17 point defects in crystals that contain germanium, defect formation energy and outward shift of the neighbours. All values calculated with MACE-MPA-0 in MACE 0.3.16.

| crystal | crystal structure | defect | defect formation energy (eV) | mean outward shift of neighbours (Å) |
|---|---|---|---|---|
| HfGeO4 | Cmmm | Hf-on-Ge antisite, cell of 24 atoms | −5.639 | 0.12 |
| Zr3GeO8 | I-42m | Zr-on-Ge antisite, cell of 48 atoms | −4.194 | 0.21 |
| GeSeS | – | S-on-Se antisite, sheet, cell of 36 atoms | −0.193 | −0.02 |
| Si5GeSn2 | Pmm2 | Si-on-Ge antisite, cell of 32 atoms | 0.013 | −0.04 |
| Si2Ge | Cm | Ge-on-Si antisite (site 3 of 5), cell of 36 atoms | 0.057 | 0.04 |
| Ge3C | R3m | C vacancy, cell of 27 atoms | 0.083 | −0.22 |
| Ge3Sn | Fmm2 | Sn-on-Ge antisite (next to 2 Ge and 2 Sn), cell of 32 atoms | 0.289 | 0.13 |
| Si2Ge3Sn | P3m1 | Sn-on-Ge antisite (next to 1 Si and 3 Sn), cell of 24 atoms | 0.465 | 0.13 |
| Cr3Ge | Pm-3n | Cr vacancy, cell of 31 atoms | 1.436 | 0.00 |
| FeGe | P2_13 | Ge-on-Fe antisite, cell of 32 atoms | 1.881 | 0.07 |
| Si5Ge3 | P3m1 | Si vacancy (site 3 of 5), cell of 31 atoms | 2.313 | −0.22 |
| SiGe | P3m1 | Si vacancy (next to 4 Si), cell of 31 atoms | 2.871 | −0.17 |
| Si5Ge7N16 | P1 | N vacancy (site 15 of 16), cell of 27 atoms | 2.891 | −0.12 |
| Si2GeO6 | C2 | Ge-on-Si antisite, cell of 36 atoms | 3.594 | 0.12 |
| Si3Ge3N8 | P-6 | N vacancy (next to 1 Ge and 2 Si), cell of 27 atoms | 3.663 | −0.10 |
| Ca2GeO4 | P2_1/c | Ge-on-Ca antisite (site 2 of 2), cell of 28 atoms | 4.633 | 0.07 |
| Ca3GeO | Imma | O vacancy, cell of 29 atoms | 7.188 | 0.05 |

No clear connection between defect formation energy and outward shift of the neighbours is apparent here. Of the crystals listed, 5 contain oxygen. Their mean outward shift of the neighbours is 0.11 Å, against −0.04 Å for the others. Although the Ge-on-Si antisite in Si2GeO6 and the N vacancy in Si3Ge3N8 are nearly equal in defect formation energy, at 3.594 eV and 3.663 eV, their outward shift of the neighbours differs clearly, at 0.12 Å and −0.10 Å. The energies given are for neutral defects, with the pure elements as the source and sink of exchanged atoms.